**The net spin moment per atom and band gap of crystals of four elements as calculated**

The table below lists the net spin moment per atom and band gap of 11 crystals of four elements, as I calculated them with PBE0 in VASP. For the structures I relied on a prior relaxation with PBEsol.

| crystal | structure | net moment per atom (μB) | band gap (eV) |
|---|---|---|---|
| TiFe2PbO6 | R3 | 0.00 | 3.2 |
| LiFePO4 | Pnma | 0.57 | 4.9 |
| Cs2NaCoF6 | R-3m | 0.20 | 4.7 |
| Li2MnSiO4 | I-42m | 0.00 | 5.0 |
| CsVMo2O8 | P-3m1 | 0.17 | 0.0 |
| CsKMnF6 | F-43m | 0.33 | 6.2 |
| FeCu2SnS4 | Fmm2 | 0.00 | 1.9 |
| ScFeBi2O6 | R3 | 0.50 | 4.1 |
| CsRbMnF6 | F-43m | 0.33 | 6.2 |
| CaMgMnO4 | I4mm | 0.00 | 3.2 |
| MnHgTeSe | P3m1 | 1.25 | 1.5 |

Sorting the crystals by net spin moment per atom does not bring their band gap into any recognisable order.